**Shear modulus and lattice thermal conductivity at 300 K of crystals that contain arsenic**

The table lists shear modulus and lattice thermal conductivity at 300 K for 9 crystals that contain arsenic. All values were calculated with PBEsol in Quantum ESPRESSO 7.5.

| crystal | shear modulus (GPa) | lattice thermal conductivity at 300 K (W/(m K)) |
|---|---|---|
| B2SbAs (R3m) | 101.37 | 289 |
| B3AsN2 (I-4m2) | 223.65 | 114 |
| AlB2AsP2 (I-4m2) | 88.71 | 113 |
| B4As3N (P-43m) | 148.18 | 105 |
| GaAs (wurtzite) | 42.31 | 31 |
| Al2InAsP2 (I-4m2) | 38.79 | 26 |
| LiBeAs (P4/nmm) | 36.86 | 10 |
| LiMgAs (half-Heusler) | 37.18 | 10 |
| KMgAs (P4/nmm) | 18.98 | 4 |

The shear modulus and the lattice thermal conductivity at 300 K tend to rise together. Crystals with a higher shear modulus mostly have a higher lattice thermal conductivity at 300 K. The trend fails for B3AsN2 and B2SbAs. By shear modulus, B3AsN2 is ahead: 223.65 GPa against 101.37 GPa. By lattice thermal conductivity at 300 K, the result is lower for B3AsN2: 114 W/(m K) against 289 W/(m K). For shear modulus, B3AsN2 leads with 223.65 GPa. KMgAs comes last with 18.98 GPa. A mean shear modulus of 140.48 GPa holds for the 4 crystals that contain boron. The remaining ones average 34.82 GPa.